# Sheets that contain oxygen, with calculated ionisation energy, minimum direct gap and electron affinity

This table holds calculated ionisation energy, minimum direct gap and electron affinity for 10 sheets that contain oxygen. The method was HSE06@PBE, and the program GPAW. Structural relaxation had been carried out earlier with PBE, not with the method of these calculations.

```
crystal    ionisation energy (eV)  minimum direct gap (eV)  electron affinity (eV)
ZnSnO2                        6.0                      3.6                    2.61
SrBi2O4                       5.8                      4.2                    1.77
CaZnH4O4                      5.9                      4.7                    1.27
Bi2S2O                        5.4                      1.3                    4.10
TeO2                          6.8                      3.7                    3.14
Be2SnSe6O                     6.5                      2.3                    4.25
GeSnO2                        5.9                      3.8                    2.32
IO3                           9.3                      3.4                    5.91
WO2                           6.7                      2.6                    4.59
SnPbO2                        5.3                      3.4                    1.98
```

As a tendency, the crystals whose electron affinity is larger show a smaller minimum direct gap. Compared with Bi2S2O, IO3 has a larger electron affinity, 5.91 eV against 4.10 eV. Its minimum direct gap, however, is larger: 3.4 eV against 1.3 eV. The electron affinity ranges from 1.27 eV for CaZnH4O4 to 5.91 eV for IO3.